Here we have 15 crystals that contain zirconium. Their density, volume per atom and density of states near the Fermi level were computed with WC, using SIESTA. The formula alone gives the mean atomic mass, so that column does not depend on the calculations.

```
crystal             mean atomic mass (u)  density (g/cm³)  volume per atom (Å³)  DOS within 0.2 eV of the Fermi level (states/eV per atom)
ZrAs (P6_3/mmc)                     83.1            6.869                 20.08                                                        0.3
Zr2CN (Pnnm)                        52.1            6.979                 12.40                                                        0.4
ZrRu (CsCl type)                    96.1            9.375                 17.03                                                        0.3
ZrTi3N4 (C2/m)                      36.4            5.993                 10.07                                                        0.4
ZrN (WC type)                       52.6            7.166                 12.19                                                        0.7
ZrSiGe (C2/c)                       64.0            6.202                 17.13                                                        0.3
Zr2TaN3 (P-3m1)                     67.6            9.800                 11.45                                                        0.4
ZrAlWC (P6_3mc)                     78.5            8.793                 14.83                                                        0.5
ZrNiSn (P-62m)                      89.5            8.433                 17.63                                                        0.6
Zr3HfN4 (P4/mmm)                    63.5            8.936                 11.80                                                        0.3
ZrTaPb2O6 (P4/mmm)                  78.3            9.407                 13.81                                                        0.4
Zr3HfN4 (Pm-3m)                     63.5            8.938                 11.80                                                        0.3
ZrCrN2 (P-3m1)                      42.8            6.754                 10.52                                                        0.3
ZrHf2TiN4 (I-4m2)                   69.0           10.281                 11.15                                                        0.3
ZrHfTi2Si4 (Pmmm)                   59.7            6.238                 15.90                                                        0.6
```

As a rule, crystals with a higher mean atomic mass here also have a larger volume per atom, though not every pair follows it. Look at ZrHf2TiN4 and Zr2CN to see that the rule is not strict: ZrHf2TiN4 has a higher mean atomic mass (69.0 u against 52.1 u), but a smaller volume per atom (11.15 Å³ against 12.40 Å³).

Although ZrSiGe and Zr3HfN4 (P4/mmm) share nearly the same mean atomic mass, 64.0 u and 63.5 u, their volumes per atom of 17.13 Å³ and 11.80 Å³ are clearly different. Taking the 8 crystals that contain nitrogen on their own gives a mean volume per atom of 11.42 Å³, against 16.63 Å³ for the others. Looking at the volume per atom, ZrAs sits at the top with 20.08 Å³, while ZrTi3N4 is at the bottom with 10.07 Å³.